### Single layers: band gap and mean nearest-neighbour distance

I calculated the band gap and mean nearest-neighbour distance of 11 single layers with PBE in SIESTA 5.4.2, and the table below lists the results.

```
crystal,band gap (eV),mean nearest-neighbour distance (Å)
GeSe,1.28,2.5859
PtSeS,1.45,2.4702
Mo2SeS3,1.58,2.4447
GaGeBiTe4,0.00,2.9371
PtSn3S8,1.59,2.5050
ZrHfTe2Se2,0.00,2.7723
Ta4Se5S3,0.00,2.5369
TiTeSe,0.00,2.6523
Mo2Se3S,1.46,2.4937
InGeSbTe4,0.17,2.9797
RuBr3,0.00,2.5265
```

On the whole the mean nearest-neighbour distance falls as the band gap rises, with some exceptions. Compare InGeSbTe4 and Ta4Se5S3. The band gap of InGeSbTe4 is larger (0.17 eV against 0.00 eV), and still its mean nearest-neighbour distance is larger (2.9797 Å against 2.5369 Å). I split the table: the 4 crystals that contain tellurium average 0.04 eV in band gap, the remaining ones 1.05 eV.